Density of states near the Fermi level and mean nearest-neighbour distance for films that contain germanium

Here are density of states near the Fermi level and mean nearest-neighbour distance for 7 films that contain germanium. The calculations used PBEsol and were carried out in GPAW.

```
crystal,crystal structure,film,DOS within 0.2 eV of the Fermi level (states/eV per atom),mean nearest-neighbour distance (Å)
MoSiGe(010),Fdd2,8.8 Å,0.65,2.49
ScGe(001),Cmcm,16.8 Å,0.53,2.65
Ge3C(11-20),P-6m2,9.0 Å,0.14,2.09
NbWSi2Ge2(010),Cm,6.6 Å,0.55,2.56
TiNbGe2(100),Cmmm,3.6 Å,1.39,2.59
NbWGe4(110),C2/m,12.4 Å,0.48,2.66
ZrGe(001),rock salt,16.2 Å,0.21,2.67
```

The density of states near the Fermi level ranges from 0.14 states/eV per atom for Ge3C(11-20) to 1.39 states/eV per atom for TiNbGe2(100). In this table, mean nearest-neighbour distance and density of states near the Fermi level show no clear relation. The 3 crystals that contain niobium have a mean density of states near the Fermi level of 0.81 states/eV per atom. The others have a mean of 0.38 states/eV per atom.